# Calculated electron affinity, minimum direct gap and ionisation energy for films with (110) faces

The table below covers 11 films with (110) faces and gives the electron affinity, minimum direct gap and ionisation energy of each. PBE+D3(BJ) calculations in CP2K supply every value. The crystal structures come from an earlier relaxation with PBE.

| crystal | crystal structure | film | electron affinity (eV) | minimum direct gap (eV) | ionisation energy (eV) |
|---|---|---|---|---|---|
| SrCa2F6(110) | Immm | 6.5 Å | 1.3 | 6.471 | 7.800 |
| SiO2(110) | C222_1 | 8.8 Å | 4.5 | 2.798 | 7.252 |
| CsKSnCl6(110) | F-43m | 7.4 Å | 4.5 | 2.711 | 7.240 |
| Al3PN2(110) | Cmc2_1 | 15.1 Å | 3.5 | 2.685 | 5.832 |
| GaN(110) | zinc blende | 9.7 Å | 4.3 | 1.511 | 5.713 |
| BAs(110) | zinc blende | 20.4 Å | 4.7 | 1.572 | 5.047 |
| Li5Zn7Cu2P7(110) | – | 14 Å, Cu at the surface | 4.3 | 0.558 | 4.828 |
| GaAs(110) | zinc blende | 16.3 Å | 4.1 | 0.689 | 4.747 |
| Ba2S3(110) | I4_1md | 8.6 Å | 2.0 | 2.150 | 4.161 |
| Ga5Bi2Sb3(110) | – | 11 Å, Bi at the surface | 3.8 | 0.525 | 4.088 |
| CsH(110) | CsCl type | 5.4 Å | 0.7 | 2.645 | 2.805 |

Crystals with a larger minimum direct gap mostly have a higher ionisation energy as well. CsH(110) breaks the pattern relative to Li5Zn7Cu2P7(110). Its minimum direct gap is larger (2.645 eV against 0.558 eV), while its ionisation energy is lower (2.805 eV against 4.828 eV). The minimum direct gap of Ba2S3(110) (2.150 eV) is larger than that of GaN(110) (1.511 eV), and still the ionisation energy of Ba2S3(110), 4.161 eV, is lower than the 5.713 eV of GaN(110). This pair also runs against the tendency. Al3PN2(110) and CsH(110) match closely in minimum direct gap (2.685 eV against 2.645 eV) and still differ clearly in ionisation energy (5.832 eV against 2.805 eV).